The table holds calculated density and volume per atom. It covers 8 crystals that contain ruthenium. The calculations used PBEsol in VASP. The mean atomic mass is taken directly from the formula.

\begin{tabular}{lrrrr}
\hline
crystal & structure & density (g/cm³) & mean atomic mass (u) & volume per atom (Å³) \\
\hline
Ta3Ru3SiGe2 & P-6 & 12.63 & 113.27 & 14.90 \\
Co4PdPt2Ru & P2/m & 13.60 & 104.17 & 12.72 \\
RuGe & Pnma & 9.96 & 86.85 & 14.48 \\
HfNiRu2Si4 & Pm & 8.11 & 68.96 & 14.11 \\
RuMo7N8 & P-3m1 & 9.37 & 55.30 & 9.80 \\
BaSrRu2O6 & Amm2 & 6.95 & 52.31 & 12.50 \\
TiRuWMoO8 & Pm & 7.17 & 46.39 & 10.74 \\
VRuN2 & P-6 & 7.77 & 45.01 & 9.62 \\
\hline
\end{tabular}

There is a positive tendency. Where the volume per atom is larger, the mean atomic mass is mostly higher too. Not every pair fits. For RuGe the volume per atom is 14.48 Å³ and the mean atomic mass is 86.85 u. For Co4PdPt2Ru they are 12.72 Å³ and 104.17 u. The mean atomic mass of RuGe is lower, although its volume per atom is larger. The largest volume per atom belongs to Ta3Ru3SiGe2, at 14.90 Å³. The smallest volume per atom belongs to VRuN2, at 9.62 Å³.